Crystals that contain tungsten: mean nearest-neighbour distance and density

For 20 crystals that contain tungsten, the mean nearest-neighbour distance and density were calculated with revPBE, using SIESTA, and the results are collected in the table.

| crystal | structure | mean nearest-neighbour distance (Å) | density (g/cm³) |
|---|---|---|---|
| WMoO6 | Amm2 | 1.8034 | 5.27 |
| PtWO4 | P2/c | 1.9172 | 9.84 |
| WMoO6 | Fm-3m | 1.9177 | 5.52 |
| WMoO6 | P4/mmm | 1.9183 | 5.52 |
| Ru3WO8 | Cmmm | 1.9573 | 7.66 |
| Ti3WO8 | Cmmm | 1.9725 | 5.67 |
| Ir3WO8 | Cmmm | 1.9827 | 10.92 |
| HfTiW2O8 | Cmm2 | 1.9995 | 8.46 |
| Ta3WO8 | Cmmm | 2.0247 | 9.91 |
| TiWCN | R3m | 2.1464 | 10.35 |
| WMo7N8 | Cm | 2.1616 | 9.78 |
| Ta3W2C5 | Immm | 2.2163 | 14.63 |
| Ta3WMoC5 | Imm2 | 2.2166 | 13.31 |
| NbRe2WP4 | Pmm2 | 2.4732 | 10.77 |
| TcW3 | Pm-3n | 2.6013 | 16.71 |
| W3Mo | Pm-3n | 2.6214 | 16.28 |
| WMo | Cmmm | 2.7568 | 14.38 |
| TiW | Cmmm | 2.7607 | 11.71 |
| NbW | Cmmm | 2.8122 | 13.37 |
| Nb3W | P4/mmm | 2.8488 | 10.79 |

The mean nearest-neighbour distance and the density move mostly in the same direction: a larger mean nearest-neighbour distance usually goes with a higher density. Compare Nb3W with Ta3W2C5: although Nb3W has the larger mean nearest-neighbour distance, 2.8488 Å as opposed to 2.2163 Å, its density (10.79 g/cm³) is lower than that of Ta3W2C5 (14.63 g/cm³). Of all crystals in the table, Nb3W has the largest mean nearest-neighbour distance, at 2.8488 Å, and WMoO6 (Amm2) the smallest, at 1.8034 Å. The calculations describe each crystal as given, but they do not tell whether all of them can be made. Some of them exist only on paper.